**The mean nearest-neighbour distance and density of crystals with the rutile structure**

Calculations with HSE06 in VASP provide the mean nearest-neighbour distance and density of 9 crystals with the rutile structure, which are set out in the table below. It should be kept in mind that the mean atomic mass is determined by the formula and is not an outcome of the calculations.

```
crystal	mean atomic mass (u)	mean nearest-neighbour distance (Å)	density (g/cm³)
TiO2	26.62	1.941	4.3
PbO2	79.73	2.155	9.5
RuSe2	86.34	2.422	7.2
ZrO2	41.07	2.100	5.3
SnO2	50.24	2.060	6.9
HfO2	70.16	2.078	9.4
SiO2	20.03	1.757	4.3
RuO2	44.36	1.910	7.2
RuS2	55.06	2.293	5.4
```

On the whole, crystals with a higher density also tend to have a higher mean atomic mass, although the tendency is not without exceptions. The comparison between RuO2 and RuS2 does not fit this picture. The density of RuO2 is 7.2 g/cm³, higher than the 5.4 g/cm³ of RuS2, but the mean atomic mass of RuO2 is lower, at 44.36 u compared with 55.06 u. That RuS2 is less dense than RuO2 even though its atoms are heavier is explained by the room they occupy: 16.9 Å³ per atom in RuS2, compared with 10.2 Å³ in RuO2.